Using w2dynamics with PBEsol+DMFT, the maximum instantaneous d-shell moment and quasiparticle mass enhancement were calculated for 7 crystals of space group P6_3/mmc. The table below shows what came out. The crystal structures used here were relaxed beforehand with a different method, r2SCAN. The calculations assume a paramagnet at 600 K. The mean atomic mass is given for reference. It follows from the formula and is not something the calculations produce.

| crystal | mean atomic mass (u) | max. instantaneous moment of a d shell (μB) | mass enhancement |
|---|---|---|---|
| Fe3Ge | 60 | 2.2 | 4.03 |
| Ti2Al | 41 | 1.7 | 1.26 |
| Al3Co | 35 | 1.3 | 1.11 |
| ZrAlNi2 | 59 | 1.0 | 1.11 |
| Nb2AlN | 57 | 1.7 | 1.10 |
| Ti3GeC2 | 40 | 1.5 | 1.09 |
| Ti3AlC2 | 32 | 1.5 | 1.09 |

Looking only at the mean atomic mass, we could hardly tell Fe3Ge (60 u) from ZrAlNi2 (59 u). Their quasiparticle mass enhancement, however, is clearly different, with 4.03 for Fe3Ge and 1.11 for ZrAlNi2. There is a tendency in the table: where the mean atomic mass is higher, the quasiparticle mass enhancement is usually larger as well. It is a tendency, not a strict law, so some crystals may not follow it. ZrAlNi2 does not follow this pattern. Its mean atomic mass of 59 u is higher than the 41 u of Ti2Al, yet its quasiparticle mass enhancement, 1.11, is smaller than that of Ti2Al (1.26).